### A comparison of ionisation energy and band gap in films that contain silicon

In the following table, 10 films that contain silicon are compared by their ionisation energy and band gap. These values come from calculations with LAK in VASP. The crystal structures used here had been relaxed beforehand with a different method, PBE.

| crystal | crystal structure | film | ionisation energy (eV) | band gap (eV) |
|---|---|---|---|---|
| HfSiTe4(110) | Cmc2_1 | 7.6 Å | 4.809 | 0.59 |
| TiSiC2(11-20) | R3m | 9.6 Å | 4.427 | 1.04 |
| SiGe(110) | zinc blende | 9.9 Å, H-capped | 4.770 | 1.69 |
| Y2Si3N4O3(100) | P-42_1m | 7.6 Å | 4.521 | 1.82 |
| SiGe2Sn(11-20) | R3m | 4.2 Å, H-capped | 5.199 | 2.29 |
| SiGeO4(010) | Cmmm | 15.5 Å | 8.071 | 2.76 |
| MgSiN2(010) | Pna2_1 | 9.7 Å | 5.740 | 3.41 |
| Mg2TiSiO6(0001) | – | 9 Å, Si at the surface | 7.678 | 4.01 |
| SiO2(0001) | P3_221 | 9.2 Å | 8.753 | 4.14 |
| MgSiO3(100) | C2/m | 12.6 Å | 8.128 | 5.31 |

As a rough trend, the ionisation energy is higher for crystals whose band gap is larger. Y2Si3N4O3(100) and HfSiTe4(110) go against this tendency. Y2Si3N4O3(100) has the larger band gap of the two (1.82 eV against 0.59 eV), but its ionisation energy (4.521 eV) is lower than that of HfSiTe4(110) (4.809 eV). Of the crystals in the table, MgSiO3(100) has the largest band gap, at 5.31 eV, and HfSiTe4(110) has the smallest band gap, at 0.59 eV.